## Table of density, lattice parameter c and lattice parameter b for crystals of space group I-4m2

The table below lists the density, lattice parameter c and lattice parameter b of 6 crystals of space group I-4m2, calculated with PET-OMat-S in UPET. You do not need a calculation for the mean atomic mass: it is determined by the formula alone.

```json
[
  {"crystal": "BaFeAuAs2", "density (g/cm³)": 7.742, "c (Å)": 12.383, "b (Å)": 6.1157, "mean atomic mass (u)": 108.00},
  {"crystal": "BaFeAgAs2", "density (g/cm³)": 6.435, "c (Å)": 12.580, "b (Å)": 6.0822, "mean atomic mass (u)": 90.18},
  {"crystal": "BaFeHgAs2", "density (g/cm³)": 7.327, "c (Å)": 13.423, "b (Å)": 6.0599, "mean atomic mass (u)": 108.72},
  {"crystal": "BaFeCuAs2", "density (g/cm³)": 6.387, "c (Å)": 12.610, "b (Å)": 5.7880, "mean atomic mass (u)": 81.31},
  {"crystal": "FeSbO4", "density (g/cm³)": 5.167, "c (Å)": 9.979, "b (Å)": 5.5778, "mean atomic mass (u)": 40.27},
  {"crystal": "TaFeO4", "density (g/cm³)": 6.501, "c (Å)": 10.114, "b (Å)": 5.5118, "mean atomic mass (u)": 50.13}
]
```

On the whole, the mean atomic mass rises with the lattice parameter b: where the lattice parameter b is larger, the mean atomic mass is mostly higher too. One exception is BaFeAuAs2, whose lattice parameter b of 6.1157 Å is larger than the 6.0599 Å of BaFeHgAs2, whilst its mean atomic mass, 108.00 u, is lower than 108.72 u. The largest lattice parameter b in the table belongs to BaFeAuAs2 and the smallest lattice parameter b to TaFeO4. Look at the series BaFeCuAs2 5.7880 Å, BaFeAgAs2 6.0822 Å, BaFeAuAs2 6.1157 Å. One element goes down its group from left to right, and the lattice parameter b increases every time.